Below are 13 crystals that contain tantalum. For each, the table gives Poisson's ratio and maximum zone-centre phonon frequency without LO shift as calculated with MACE-MPA-0 in MACE 0.3.16.

```
crystal,structure,Poisson's ratio,"max. phonon at Γ, no LO shift (cm⁻¹)"
TaVMo,P3m1,0.383,228.8
TaCu2,P6/mmm,0.342,229.6
La3Y3TaNbSe14,P1,0.304,246.8
TaAl3,I4/mmm,0.211,365.7
TiTaB2,R-3m,0.259,624.9
Ti4Ta4CN7,Amm2,0.304,633.1
TaNbC2,C2/m,0.266,680.0
K2TaBiO6,Amm2,0.212,695.1
TaNb2VO8,Cmmm,0.324,704.4
TaB2,I4_1/amd,0.192,727.4
TaVO4,P2_1,0.312,751.8
TaNbAl2O8,I-4,0.370,766.4
TaGaO4,P2/c,0.309,796.2
```

There is no clear link between Poisson's ratio and maximum zone-centre phonon frequency without LO shift here. The highest Poisson's ratio is that of TaVMo, at 0.383. The lowest Poisson's ratio is that of TaB2, at 0.192.